Table of work function, mean nearest-neighbour distance, density of states near the Fermi level and surface energy for films with (100) faces

The table lists work function, mean nearest-neighbour distance, density of states near the Fermi level and surface energy for 7 films with (100) faces. All values were calculated with AM05 in SIESTA.

| crystal | crystal structure | film | work function (eV) | mean nearest-neighbour distance (Å) | DOS within 0.2 eV of the Fermi level (states/eV per atom) | surface energy (J/m²) |
|---|---|---|---|---|---|---|
| WO2(100) | rutile | 12.5 Å | 5.795 | 1.937 | 0.279 | 1.654 |
| LaNi2Ge2(100) | I4/mmm | 6.2 Å | 3.487 | 2.459 | 0.729 | 1.610 |
| ZnAl4Cu(100) | I422 | 12.4 Å | 4.109 | 2.520 | 0.400 | 1.376 |
| HfPtSi2(100) | Pmn2_1 | 6.2 Å | 4.254 | 2.525 | 0.443 | 1.444 |
| InNi2Sb(100) | Pmn2_1 | 5.7 Å | 4.319 | 2.547 | 0.635 | 1.362 |
| Y2AlNi2(100) | Immm | 8.3 Å | 3.117 | 2.564 | 0.874 | 1.676 |
| La2Bi(100) | I4/mmm | 6.9 Å | 2.105 | 3.346 | 1.568 | 0.937 |

Of the crystals in the table, La2Bi(100) has the highest density of states near the Fermi level, at 1.568 states/eV per atom. The lowest density of states near the Fermi level belongs to WO2(100), at 0.279 states/eV per atom. In most pairs of crystals, the one with the larger work function has the lower density of states near the Fermi level. The tendency fails for InNi2Sb(100) and ZnAl4Cu(100). The work function is 4.319 eV for InNi2Sb(100) and 4.109 eV for ZnAl4Cu(100). The density of states near the Fermi level is 0.635 states/eV per atom for InNi2Sb(100) and 0.400 states/eV per atom for ZnAl4Cu(100), so that of InNi2Sb(100) is higher.